Here are the ionisation energy, minimum direct gap and electron affinity of 12 films with (100) faces. None of these values is taken from experiment: each comes from my own PBE+D4 calculation in VASP. The structures used here had already been relaxed with PBE.

```json
[
  {"crystal": "In2Se3(100)", "crystal structure": "Imm2", "film": "10.4 Å", "ionisation energy (eV)": 5.65, "minimum direct gap (eV)": 1.2, "electron affinity (eV)": 4.53},
  {"crystal": "InHO2(100)", "crystal structure": "Pmn2_1", "film": "16.7 Å", "ionisation energy (eV)": 6.41, "minimum direct gap (eV)": 1.6, "electron affinity (eV)": 4.88},
  {"crystal": "Zn2CdSeS2(100)", "crystal structure": "Imm2", "film": "8.0 Å", "ionisation energy (eV)": 5.86, "minimum direct gap (eV)": 1.9, "electron affinity (eV)": 4.01},
  {"crystal": "Ga2O3(100)", "crystal structure": "C2/m", "film": "18.2 Å", "ionisation energy (eV)": 7.03, "minimum direct gap (eV)": 2.0, "electron affinity (eV)": 5.05},
  {"crystal": "Mg5TeSe3S(100)", "crystal structure": "Imm2", "film": "8.6 Å", "ionisation energy (eV)": 5.47, "minimum direct gap (eV)": 2.0, "electron affinity (eV)": 3.44},
  {"crystal": "CaMgH4(100)", "crystal structure": "P2_1/m", "film": "17.3 Å", "ionisation energy (eV)": 5.84, "minimum direct gap (eV)": 2.9, "electron affinity (eV)": 3.34},
  {"crystal": "Al2O3(100)", "crystal structure": "C2/m", "film": "5.8 Å", "ionisation energy (eV)": 6.97, "minimum direct gap (eV)": 4.3, "electron affinity (eV)": 2.75},
  {"crystal": "KAlBrF3(100)", "crystal structure": "–", "film": "7 Å, Br at the surface", "ionisation energy (eV)": 7.02, "minimum direct gap (eV)": 4.4, "electron affinity (eV)": 2.57},
  {"crystal": "MgSiO3(100)", "crystal structure": "C2/m", "film": "6.3 Å", "ionisation energy (eV)": 7.71, "minimum direct gap (eV)": 4.9, "electron affinity (eV)": 2.91},
  {"crystal": "KAlClF3(100)", "crystal structure": "–", "film": "7 Å, Cl at the surface", "ionisation energy (eV)": 7.79, "minimum direct gap (eV)": 5.1, "electron affinity (eV)": 2.66},
  {"crystal": "KAlHF3(100)", "crystal structure": "–", "film": "7 Å, H at the surface", "ionisation energy (eV)": 7.20, "minimum direct gap (eV)": 5.9, "electron affinity (eV)": 1.62},
  {"crystal": "KAlF4(100)", "crystal structure": "–", "film": "7 Å, F at the surface", "ionisation energy (eV)": 9.06, "minimum direct gap (eV)": 6.4, "electron affinity (eV)": 2.69}
]
```

Crystals with a larger minimum direct gap mostly have a smaller electron affinity. Not every pair follows this. For Ga2O3(100) the minimum direct gap is 2.0 eV and for In2Se3(100) it is 1.2 eV, so Ga2O3(100) has the larger minimum direct gap, yet the electron affinity of Ga2O3(100), 5.05 eV, is larger than that of In2Se3(100), 4.53 eV. The same happens for KAlF4(100) and KAlBrF3(100). Of the two, KAlF4(100) has the larger minimum direct gap (6.4 eV, compared with 4.4 eV for KAlBrF3(100)), and still its electron affinity, 2.69 eV, is larger than the 2.57 eV I get for KAlBrF3(100). Among these crystals, the minimum direct gap of KAlF4(100) is largest, at 6.4 eV, while that of In2Se3(100) is smallest, at 1.2 eV.